**Table of density of states near the Fermi level, mean nearest-neighbour distance, density and maximum atomic spin moment: crystals of three elements**

We calculated the density of states near the Fermi level, mean nearest-neighbour distance, density and maximum atomic spin moment of 8 crystals of three elements with PBEsol in VASP 6.6.1 and give the results in the table.

| crystal | structure | DOS within 0.2 eV of the Fermi level (states/eV per atom) | mean nearest-neighbour distance (Å) | density (g/cm³) | max. spin moment of an atom (μB) |
|---|---|---|---|---|---|
| CaMn2P2 | P-3m1 | 0.7 | 2.357 | 4.36 | 1.725 |
| Mn2AsP | P-6m2 | 0.8 | 2.361 | 6.63 | 2.133 |
| Fe4Co5Ni | P4/mmm | 0.9 | 2.399 | 8.83 | 2.677 |
| ZrCuO3 | R-3 | 0.9 | 2.041 | 5.94 | 0.537 |
| FeNiPt2 | P3m1 | 1.0 | 2.533 | 15.79 | 2.773 |
| Hf5Co4Ni | P4/mmm | 1.0 | 2.685 | 13.12 | 0.002 |
| TaVCo2 | P4/mmm | 1.0 | 2.473 | 11.59 | 0.313 |
| Fe2PdRu | P4/mmm | 1.6 | 2.544 | 10.19 | 2.789 |

The mean nearest-neighbour distance ranges from 2.041 Å for ZrCuO3 up to 2.685 Å for Hf5Co4Ni. Sorting by density roughly sorts by mean nearest-neighbour distance as well, in the same direction. This does not hold for ZrCuO3 against CaMn2P2. With 5.94 g/cm³ its density is higher than the 4.36 g/cm³ of CaMn2P2, but its mean nearest-neighbour distance is smaller: 2.041 Å compared with 2.357 Å.